The table lists the volume per atom and density of states near the Fermi level of 11 crystals that contain molybdenum. All values were calculated with LDA in SIESTA 5.4.2.

```
crystal,structure,volume per atom (Å³),DOS within 0.2 eV of the Fermi level (states/eV per atom)
W3Mo,Cu3Au type,15.582,1.151
NbCoMo,Ima2,14.063,1.079
RuMoN2,R-3m,9.561,0.673
Ti2WMoSi4,Pm,13.975,0.544
WMo,P2_1/m,15.298,0.538
MoP,Pnma,14.027,0.502
WMoN2,Pmm2,9.887,0.501
TaMo3,Cmmm,15.601,0.464
NbMo2Ge6,C222,15.044,0.383
TiMo3N2,Imm2,11.518,0.363
WMoSi4,Cmmm,13.135,0.081
```

The volume per atom is largest for TaMo3, at 15.601 Å³, and smallest for RuMoN2, at 9.561 Å³. Knowing the volume per atom of a crystal here says little about its density of states near the Fermi level. The 3 crystals that contain nitrogen have a mean volume per atom of 10.322 Å³. For the others, the mean is 14.591 Å³.